## Calculated work function, band gap and surface energy of films with (11-20) faces that contain sulfur

The table lists the work function, band gap and surface energy of 6 films with (11-20) faces that contain sulfur, all calculated with r2SCAN in GPAW.

| crystal | crystal structure | film | work function (eV) | band gap (eV) | surface energy (J/m²) |
|---|---|---|---|---|---|
| Zr2CS(11-20) | P6_3/mmc | 8.5 Å | 3.126 | 0.000 | 2.35 |
| NbS(11-20) | WC type | 4.9 Å | 3.941 | 0.000 | 1.04 |
| CrCuS2(11-20) | R3m | 5.2 Å | 5.282 | 0.000 | 0.81 |
| Pb2SeS(11-20) | R-3m | 6.5 Å | 4.364 | 0.000 | 0.61 |
| NaCu4S4(11-20) | P-3m1 | 7.5 Å | 4.931 | 0.000 | 0.51 |
| NiS(11-20) | NiAs type | 6.8 Å | 5.040 | 0.000 | 0.29 |

The highest surface energy in the table belongs to Zr2CS(11-20) (2.35 J/m²), the lowest to NiS(11-20) (0.29 J/m²). The surface energy and the work function tend to move in opposite directions: crystals with a higher surface energy mostly show a smaller work function. An exception is CrCuS2(11-20) against NaCu4S4(11-20): CrCuS2(11-20) has the higher surface energy of the two (0.81 J/m² against 0.51 J/m²), yet its work function of 5.282 eV is larger than that of NaCu4S4(11-20) (4.931 eV).